In this example, UPET and PET-MAD-S 1.6 were used to calculate the density and mean nearest-neighbour distance for 15 crystals of space group P-4m2, and the results are collected in the table below. Only the mean atomic mass is not calculated here. It is simply derived from the formula of each crystal.

| crystal | density (g/cm³) | mean atomic mass (u) | mean nearest-neighbour distance (Å) |
|---|---|---|---|
| ZrTa5Au2 | 15.9 | 174 | 2.6956 |
| CdPbTe2 | 5.8 | 144 | 2.9288 |
| Zr2In3Au3 | 11.6 | 140 | 3.0011 |
| CdPbSe2 | 5.8 | 119 | 2.7479 |
| Nb6AuIr | 11.3 | 118 | 2.6520 |
| CdPbS2 | 5.3 | 96 | 2.6337 |
| Zn3Sn2PbAs6 | 5.9 | 91 | 2.5112 |
| SiGe2Sn | 4.9 | 73 | 2.4871 |
| SiSn2C | 5.4 | 69 | 2.3362 |
| Mg2TeSe | 3.5 | 64 | 2.6515 |
| Al3Ga3Ag2 | 6.3 | 63 | 2.8375 |
| Ga3InP4 | 4.3 | 56 | 2.3913 |
| K3NaAl2In2 | 3.2 | 53 | 3.2727 |
| KNbCuN2 | 4.3 | 45 | 2.2221 |
| Ti3GeO8 | 4.3 | 29 | 1.9077 |

A quick scan shows that the density ranges from 3.2 g/cm³ for K3NaAl2In2 up to 15.9 g/cm³ for ZrTa5Au2. One trend stands out: when the density is higher, the mean atomic mass is in most cases higher too. Exceptions do occur, such as Al3Ga3Ag2 compared with CdPbS2. With 6.3 g/cm³ against 5.3 g/cm³, Al3Ga3Ag2 has the higher density, but its mean atomic mass (63 u) is lower than that of CdPbS2 (96 u). How can CdPbS2 be less dense than Al3Ga3Ag2 when its atoms are heavier? Each atom takes up more room, 30.14 Å³ against 16.54 Å³. Since density is mean atomic mass over volume per atom, that difference in volume is what decides it. A second exception appears when we compare Nb6AuIr with CdPbTe2. Of the two, Nb6AuIr has the higher density (11.3 g/cm³ against 5.8 g/cm³), yet its mean atomic mass is lower than that of CdPbTe2 (118 u against 144 u). Although the atoms of CdPbTe2 are heavier than those of Nb6AuIr, they take up more room (41.11 Å³ against 17.45 Å³ per atom). Density is mean atomic mass over volume per atom, and here the larger volume outweighs the larger mass, so CdPbTe2 is less dense. Splitting the table into two groups helps. Those that contain gold, 3 crystals in all, average 12.9 g/cm³ in density, compared with 4.9 g/cm³ for the rest.